## Crystals that contain silicon: volume per atom, density and formation energy

We consider here 14 crystals that contain silicon, whose volume per atom, density and formation energy were computed with LDA in CP2K and are listed in the table that follows. The column giving the mean atomic mass is derived from the formula, not from the calculations.

```
crystal               volume per atom (Å³)  density (g/cm³)  mean atomic mass (u)  formation energy (eV/atom)
CaGaSiH (P3m1)                       15.94            3.617                  34.7                     −0.4853
ScTiInSiO7 (P1)                      12.18            4.310                  31.6                     −3.0532
TiSi2C3 (P3m1)                       10.87            3.566                  23.3                     −0.1228
Al8Si2GeC3 (Cm)                      15.23            2.964                  27.2                      0.1614
SiC3 (Cc)                             7.20            3.696                  16.0                      0.6432
Si3Ge5Pb2 (Imm2)                     23.55            6.076                  86.2                      0.1363
Si2Ge3Pb (Imm2)                      23.01            5.787                  80.2                      0.1142
SiC (R3m)                            10.07            3.305                  20.0                     −0.2565
SiSn2N4 (P2_1/m)                     13.86            5.503                  45.9                     −0.4274
Si4Ge5Sn (I-4m2)                     21.78            4.530                  59.4                      0.0557
Si3Ge (Fmm2)                         21.20            3.072                  39.2                      0.1270
MgSiAsP (I2_12_12_1)                 21.62            3.040                  39.6                     −0.3425
SiSn3C2 (P3m1)                       17.89            6.315                  68.0                      0.4947
SiPb2C2 (R3m)                        17.69            8.761                  93.3                      1.3442
```

A larger volume per atom tends to accompany a higher mean atomic mass in this table. Compare Si4Ge5Sn with SiPb2C2. With 21.78 Å³ against 17.69 Å³, Si4Ge5Sn has a larger volume per atom, yet its mean atomic mass of 59.4 u is lower than the 93.3 u of SiPb2C2. For the other crystals the mean volume per atom is 14.15 Å³, while for the 5 that contain germanium it is 20.95 Å³.